We calculate the density of states near the Fermi level and Fermi velocity of 8 crystals that contain nickel. We use WC and run the calculations in Quantum ESPRESSO. The table below shows the results. All structures are first relaxed with r2SCAN. Only then do we compute the values. The formula fixes the mean atomic mass. The calculations do not produce it.

```
crystal	structure	DOS within 0.2 eV of the Fermi level (states/eV per atom)	mean atomic mass (u)	mean Fermi velocity (×10⁵ m/s)
Li2InNi	F-43m	0.47	46.85	6.76
NiSi	Pmmn	0.27	43.39	5.87
NiB	Cmcm	0.29	34.75	4.72
Fe2NiSn	F-43m	0.67	72.27	3.73
FeNiPt2	P4/mmm	0.84	126.17	3.34
NiO	rock salt	0.73	37.35	3.15
TiAlNi2	Heusler	0.86	48.06	3.08
NiCuRu	Imm2	1.52	74.44	2.06
```

The table shows a trend. The Fermi velocity is usually lower in crystals whose density of states near the Fermi level is higher. An exception is Li2InNi against NiSi. Its density of states near the Fermi level is higher (0.47 states/eV per atom against 0.27 states/eV per atom), yet its Fermi velocity is higher (6.76 ×10⁵ m/s against 5.87 ×10⁵ m/s). At the top of the Fermi velocity scale stands Li2InNi, with 6.76 ×10⁵ m/s. At the bottom stands NiCuRu, with 2.06 ×10⁵ m/s.